A table of crystals that contain ruthenium and their density of states near the Fermi level and mean nearest-neighbour distance

Here are 6 crystals that contain ruthenium with their density of states near the Fermi level and mean nearest-neighbour distance. None of these numbers were measured. They come from PBE calculations run in GPAW 26.7.0. One column needs no calculation. The mean atomic mass comes straight from the formula.

| crystal | DOS within 0.2 eV of the Fermi level (states/eV per atom) | mean nearest-neighbour distance (Å) | mean atomic mass (u) |
|---|---|---|---|
| TaCoRhRu (Pmmm) | 1.0 | 2.69 | 111.0 |
| VRuSi2 (P4/mmm) | 0.8 | 2.56 | 52.0 |
| NbNiRuSi2 (I-4m2) | 0.6 | 2.43 | 61.8 |
| Ga3Ru2 (P6_3/mmc) | 0.5 | 2.49 | 82.3 |
| HfNiRuSi2 (I-4m2) | 0.5 | 2.45 | 78.9 |
| Ni2PtRuSi4 (Pm) | 0.3 | 2.36 | 65.7 |

In most cases, the crystal with the higher density of states near the Fermi level also has the larger mean nearest-neighbour distance. Not every crystal fits. NbNiRuSi2 has a higher density of states near the Fermi level than Ga3Ru2, 0.6 states/eV per atom against 0.5 states/eV per atom. Yet its mean nearest-neighbour distance is smaller, 2.43 Å against 2.49 Å. TaCoRhRu has the largest mean nearest-neighbour distance in the table, at 2.69 Å. Ni2PtRuSi4 has the smallest, at 2.36 Å.